Calculated density of states near the Fermi level, density and volume per atom for crystals that contain phosphorus

The table lists 10 crystals that contain phosphorus together with their density of states near the Fermi level, density and volume per atom, as calculated with PBEsol in SIESTA. The mean atomic mass is not a calculated result. It follows directly from the formula.

```
crystal           DOS within 0.2 eV of the Fermi level (states/eV per atom)  density (g/cm³)  volume per atom (Å³)  mean atomic mass (u)
BaHg2P2 (P-3m1)                                                       0.061              8.0                24.849                120.09
CaPd2P2 (I4/mmm)                                                      0.353              6.4                16.379                 62.97
V2PSe (P-6m2)                                                         0.694              6.2                14.241                 52.96
Y2PTe2Se (P-3m1)                                                      0.921              6.1                24.790                 90.49
SrCu2P2 (I4/mmm)                                                      0.299              5.6                16.399                 55.33
GaInSbP (R3m)                                                         0.135              5.1                27.595                 84.32
BiP6 (C2/m)                                                           0.413              5.1                18.501                 56.40
LiNi2P2 (I4/mmm)                                                      0.490              4.9                12.705                 37.25
Ti4PC (I-4m2)                                                         0.798              4.2                15.278                 39.08
ScP2 (P6/mmm)                                                         0.477              3.6                16.248                 35.63
```

Where the density is higher, the mean atomic mass is usually higher too. Compare V2PSe with GaInSbP. The density is higher for V2PSe (6.2 g/cm³ against 5.1 g/cm³), but the mean atomic mass of V2PSe is lower (52.96 u against 84.32 u).

GaInSbP has the heavier atoms, yet it is the less dense of the two. The reason is that its atoms take up more room, with a volume per atom of 27.595 Å³ against 14.241 Å³ for V2PSe. None of the other crystals reaches the density of BaHg2P2, which is 8.0 g/cm³, and none goes below that of ScP2, which is 3.6 g/cm³. With a density of 6.2 g/cm³ for V2PSe and 6.1 g/cm³ for Y2PTe2Se, the two are close, yet the mean atomic mass is 52.96 u for V2PSe and 90.49 u for Y2PTe2Se.